The mean nearest-neighbour distance, Debye temperature and shear modulus of 14 crystals of space group Pm-3m that contain oxygen were computed at the MACE-MPA-0 level with MACE. The table below collects the results.

| crystal | mean nearest-neighbour distance (Å) | elastic Debye temperature (K) | shear modulus (GPa) |
|---|---|---|---|
| Mg3CuO4 | 2.125 | 739.0 | 97.94 |
| NbO | 2.124 | 525.7 | 95.95 |
| Ca3MnO4 | 2.381 | 631.7 | 76.68 |
| MgZn3O4 | 2.160 | 555.0 | 75.94 |
| Ca3ZnO4 | 2.362 | 589.0 | 69.80 |
| Ca4SeO3 | 2.616 | 512.7 | 55.02 |
| Zn3CdO4 | 2.236 | 413.0 | 52.69 |
| MnCd3O4 | 2.361 | 359.1 | 46.25 |
| Ca3SnO | 2.636 | 401.9 | 44.41 |
| MgCu3O4 | 2.119 | 427.1 | 44.12 |
| Ba3CdO4 | 2.717 | 293.7 | 35.25 |
| Ca3CO | 2.483 | 447.8 | 34.11 |
| Cd4S3O | 2.668 | 284.0 | 31.63 |
| Ba4S3O | 3.146 | 254.6 | 25.86 |

The calculated mean nearest-neighbour distance was largest for Ba4S3O (3.146 Å) and smallest for MgCu3O4 (2.119 Å). A higher shear modulus generally went together with a smaller mean nearest-neighbour distance. Ca3MnO4 and MgCu3O4 did not follow this tendency. Ca3MnO4 had the higher shear modulus of the two (76.68 GPa against 44.12 GPa), but its mean nearest-neighbour distance of 2.381 Å was larger than the 2.119 Å of MgCu3O4.